# Crystals that contain aluminium compared by densities

For 18 crystals that contain aluminium, the table gives the densities as calculated with PBEsol in SIESTA 5.4.2. Unlike the other columns, the mean atomic mass comes directly from the formula rather than from the calculations.

```
crystal             mean atomic mass (u)  density (g/cm³)
Al2O3 (I4/mmm)                     20.39            2.828
AlBN2 (P3m1)                       16.45            3.319
Al4SbAs2P (P-42m)                  51.31            3.532
Na4AlAgSn2 (C2/m)                  58.03            3.711
Al5Ga2 (C2/m)                      39.19            3.950
Ti4Al3 (P6/mmm)                    38.92            4.054
AlN (rock salt)                    20.49            4.091
Ti8Al2C3N3 (P-3m1)                 32.18            4.653
YScAl2N4 (R3m)                     30.48            4.786
YAlN2 (P4/mmm)                     35.98            4.972
AlIn3As4 (Cm)                      83.89            5.122
AlCu (C2/m)                        45.26            5.505
AlGaIn2N4 (Cm)                     47.80            5.981
Al2Ga2Bi3As (Fmm2)                111.91            6.238
HfAl2CdO6 (P-3m1)                  44.09            6.513
Li2AlPt (F-43m)                    58.99            7.167
TaAlPb2O6 (P4/mmm)                 71.83            9.768
AlPt (CsCl type)                  111.03           12.749
```

The density ranges from 2.828 g/cm³ for Al2O3 to 12.749 g/cm³ for AlPt. Crystals with a higher density tend to have a higher mean atomic mass as well, although the trend is not strict. YScAl2N4 departs from this trend: its density is higher than that of Al4SbAs2P (4.786 g/cm³ against 3.532 g/cm³), yet its mean atomic mass is lower (30.48 u against 51.31 u). YScAl2N4 has the lighter atoms, yet Al4SbAs2P has the lower density. This follows from the volumes per atom, 24.13 Å³ for Al4SbAs2P and 10.58 Å³ for YScAl2N4: dividing mass by volume per atom gives the lower density for Al4SbAs2P.

Calculations of this kind do not show whether all of these crystals can be made, and some of them exist only on paper.